**Results for crystals of space group I-4m2: density, volume per atom and formation energy**

The table lists the density, volume per atom and formation energy of 13 crystals of space group I-4m2, which we calculate with MACE-MPA-0 in MACE. Unlike the other columns, the mean atomic mass results from the formula alone.

| crystal | mean atomic mass (u) | density (g/cm³) | volume per atom (Å³) | formation energy (eV/atom) |
|---|---|---|---|---|
| ScNbSiGeO8 | 31 | 4.5 | 11.281 | -2.689 |
| Ga2InAsN2 | 60 | 6.0 | 16.597 | -0.088 |
| Y2ScInN4 | 49 | 6.0 | 13.507 | -1.243 |
| TaSi2AsO8 | 37 | 5.6 | 10.890 | -2.435 |
| Sc3Ta2N3O4 | 50 | 6.7 | 12.492 | -2.111 |
| LaTaO4 | 64 | 6.5 | 16.448 | -3.329 |
| SiPb | 118 | 7.9 | 24.677 | 0.559 |
| BaCoNiAs2 | 81 | 6.7 | 20.208 | -0.620 |
| GdGeSn | 116 | 7.5 | 25.682 | -0.431 |
| CaCdCoAs2 | 72 | 5.9 | 20.455 | -0.272 |
| AlIn2Sb2N | 86 | 5.4 | 26.140 | 0.108 |
| NiPtSi | 94 | 11.1 | 14.117 | -0.607 |
| LuNbSiGeO8 | 41 | 5.9 | 11.598 | -2.767 |

In most cases a higher density comes with a higher mean atomic mass. Sc3Ta2N3O4 departs from this tendency. Its density is higher than that of AlIn2Sb2N (6.7 g/cm³ against 5.4 g/cm³), but its mean atomic mass is lower (50 u against 86 u). The crystal AlIn2Sb2N is less dense than Sc3Ta2N3O4 even though its atoms are heavier. The reason is that they take up more room, 26.140 Å³ per atom against 12.492 Å³, and density is the mean atomic mass divided by the volume per atom. The largest value of the density belongs to NiPtSi (11.1 g/cm³) and the smallest to ScNbSiGeO8 (4.5 g/cm³).